Values of maximum atomic spin moment, substitution energy, change in volume per atom and distance to the site's neighbours in nickel-doped crystals

The table lists the maximum atomic spin moment, substitution energy, change in volume per atom and distance to the site's neighbours of 14 nickel-doped crystals, calculated with PBEsol in the unnamed code.

| crystal | crystal structure | defect | max. spin moment of an atom (μB) | substitution energy (eV) | change in volume (%) | mean distance to neighbours (Å) |
|---|---|---|---|---|---|---|
| CoAg | R-3m | Ni-doped, cell of 32 atoms | 1.778 | -0.4 | -1.490 | 2.6011 |
| MnGaCo2 | Heusler | Ni-doped, cell of 32 atoms | 2.712 | -0.2 | 0.340 | 2.4560 |
| MnCo2Sn | Heusler | Ni-doped, cell of 32 atoms | 3.216 | -0.1 | 0.462 | 2.5759 |
| Co | hcp | Ni-doped, cell of 36 atoms | 1.674 | -0.1 | 0.036 | 2.4497 |
| HfCo2Sn | Heusler | Ni-doped, cell of 32 atoms | 1.038 | 0.0 | -0.016 | 2.6674 |
| NbAlCo2 | Heusler | Ni-doped, cell of 32 atoms | 1.036 | 0.2 | 0.059 | 2.5544 |
| MnCu2SnS4 | I-42m | Ni-doped, cell of 32 atoms | 3.655 | 0.2 | -0.955 | 2.1945 |
| FeSi | CsCl type | Ni-doped, cell of 32 atoms | 0.298 | 1.0 | 0.552 | 2.3838 |
| PbTe | rock salt | Ni-doped, cell of 32 atoms | 0.997 | 2.2 | -2.012 | 2.7850 |
| MgSe | zinc blende | Ni-doped, cell of 54 atoms | 1.235 | 3.3 | -0.967 | 2.3924 |
| GaInO3 | P6_3/mmc | Ni-doped, cell of 40 atoms | 0.717 | 3.8 | -0.462 | 1.9087 |
| SiC | P3m1 | Ni-doped, cell of 70 atoms | 0.790 | 4.4 | 0.140 | 1.9389 |
| GeO2 | P3_121 | Ni-doped, cell of 27 atoms | 1.971 | 5.3 | 0.249 | 1.7914 |
| ZnAl2O4 | spinel | Ni-doped, cell of 56 atoms | 0.743 | 6.1 | 0.140 | 1.9588 |

The highest substitution energy belongs to Ni-doped ZnAl2O4 and the lowest substitution energy to Ni-doped CoAg. Across the table, the distance to the site's neighbours largely falls as the substitution energy rises. Ni-doped PbTe and Ni-doped Co do not follow this: Ni-doped PbTe has the higher substitution energy (2.2 eV against -0.1 eV), but its distance to the site's neighbours is larger (2.7850 Å against 2.4497 Å). The mean substitution energy is 5.1 eV for the 3 crystals that contain oxygen and 1.0 eV for all others.